## Density of states near the Fermi level, mean nearest-neighbour distance and band gap of selected crystals of space group R3m that contain sulfur

The table lists the density of states near the Fermi level, mean nearest-neighbour distance and band gap of 8 crystals of space group R3m that contain sulfur, calculated at the vdW-DF-C09 level with SIESTA 5.4.2. The mean atomic mass requires no calculation and is obtained from the chemical formula.

| crystal | DOS within 0.2 eV of the Fermi level (states/eV per atom) | mean nearest-neighbour distance (Å) | mean atomic mass (u) | band gap (eV) |
|---|---|---|---|---|
| SnSeS | 0.36 | 2.739 | 77 | 0.0 |
| Cu5SeS4 | 0.79 | 2.247 | 52 | 0.0 |
| MnSnS3 | 0.44 | 2.458 | 54 | 0.0 |
| FeSnS3 | 0.85 | 2.416 | 54 | 0.0 |
| In2Ge2Te4S | 0.28 | 2.844 | 102 | 0.0 |
| NbTeS | 1.09 | 2.586 | 84 | 0.0 |
| NiSnS3 | 0.48 | 2.434 | 55 | 0.0 |
| NbSeS | 0.92 | 2.516 | 68 | 0.0 |

The mean atomic mass generally follows the mean nearest-neighbour distance, being higher in crystals whose mean nearest-neighbour distance is larger. This tendency is not without exceptions. Although SnSeS has the larger mean nearest-neighbour distance (2.739 Å against 2.586 Å for NbTeS), its mean atomic mass of 77 u is lower than that of NbTeS, 84 u. The mean nearest-neighbour distance ranges from 2.247 Å for Cu5SeS4 to 2.844 Å for In2Ge2Te4S.